The data cover 10 crystals that contain phosphorus. Their band gaps were computed in VASP at the M06 level. Atomic positions and cells were relaxed beforehand with r2SCAN. Unlike the other columns, the mean atomic mass is fixed by the formula.

```
crystal    structure  mean atomic mass (u)  band gap (eV)
AgPN2          I-42d                  41.7           4.21
Al2GaAs2P      I-4m2                  50.8           2.83
Na2Mg2SbP       P4mm                  41.2           2.53
K2Mg2SbP        P4mm                  46.6           2.57
CuPN2          I-42d                  30.6           4.44
Rb2Mg2SbP       P4mm                  62.0           2.34
NaPN2          I-42d                  20.5           7.31
Al2BP3          P3m1                  26.3           2.62
Cs2Mg2SbP       P4mm                  77.9           2.21
Al3Ga2P5       I-4m2                  37.5           3.01
```

A larger band gap tends to go with a lower mean atomic mass. The rule does not hold for every pair. AgPN2 and Al2BP3 go against this tendency. AgPN2 has the larger band gap of the two (4.21 eV against 2.62 eV). Yet its mean atomic mass is higher (41.7 u against 26.3 u). For the 3 crystals that contain nitrogen, the band gap averages 5.32 eV. For all others it averages 2.59 eV. Consider the series Na2Mg2SbP 2.53 eV, K2Mg2SbP 2.57 eV, Rb2Mg2SbP 2.34 eV, Cs2Mg2SbP 2.21 eV. One element moves down its group, but the band gap shows no steady trend.